### Crystals of space group Pm-3m, with Drude plasma energy and transverse speed of sound

Calculated Drude plasma energy and transverse speed of sound are tabulated for 6 crystals of space group Pm-3m. Calculations were done with r2SCAN in the unnamed code.

| crystal | Drude plasma energy (eV) | transverse speed of sound (km/s) |
|---|---|---|
| Sc3AgN | 2.26 | 2.251 |
| Y3ZnN | 1.73 | 3.506 |
| La3InN | 3.05 | 2.604 |
| Ti3AlC | 3.15 | 5.072 |
| Y3MgN | 1.75 | 3.428 |
| Y3CuN | 2.88 | 2.574 |

The highest transverse speed of sound is found for Ti3AlC (5.072 km/s), the lowest for Sc3AgN (2.251 km/s). The transverse speed of sound and the Drude plasma energy vary independently of each other in this set, as far as can be seen.